**Computed formation energy, mean nearest-neighbour distance and density for crystals that contain aluminium**

For 11 crystals that contain aluminium, we calculated the formation energy, mean nearest-neighbour distance and density with PBE, using VASP. The results are collected in the table below. The column for the mean atomic mass is derived from the formula rather than from the calculations.

```
crystal	structure	formation energy (eV/atom)	mean atomic mass (u)	mean nearest-neighbour distance (Å)	density (g/cm³)
AlGaIn2Sn8P4	P-6m2	0.058	87	2.850	5.9
LaZn2AlAs	P4/nmm	-0.464	74	2.696	6.0
Ti2TaAlRu4	P4/mmm	-0.729	88	2.672	10.0
Al3CuPd3Pt	P4mm	-0.746	82	2.621	9.5
NbMn2Al	Heusler	-0.287	57	2.595	7.1
AlNi	CsCl type	-0.664	43	2.506	5.9
Al2CoNi2Pt	P4mm	-0.438	71	2.485	9.5
Al3In5N8	P3m1	-0.354	48	2.017	5.7
AlInCu2O4	P312	-1.562	42	1.919	5.7
Al2InBN4	Cm	-0.643	29	1.774	4.6
AlSbO4	P6_3mc	-1.844	35	1.765	2.4
```

In general, the density is higher where the mean atomic mass is higher, with some exceptions. An example that departs from the trend is AlGaIn2Sn8P4. Its mean atomic mass of 87 u lies above the 71 u of Al2CoNi2Pt, yet its density is lower: 5.9 g/cm³ against 9.5 g/cm³.

The density of AlGaIn2Sn8P4 is below that of Al2CoNi2Pt even though the atoms of AlGaIn2Sn8P4 are heavier on average. This is explained by the volume per atom of 24.763 Å³ for AlGaIn2Sn8P4, compared with 12.433 Å³ for Al2CoNi2Pt, since the density is the mean atomic mass over the volume per atom. For AlGaIn2Sn8P4 and Ti2TaAlRu4, the mean atomic mass is nearly the same, 87 u and 88 u, whereas the density differs clearly, 5.9 g/cm³ compared with 10.0 g/cm³. The highest density in the table belongs to Ti2TaAlRu4 (10.0 g/cm³), and the lowest to AlSbO4 (2.4 g/cm³).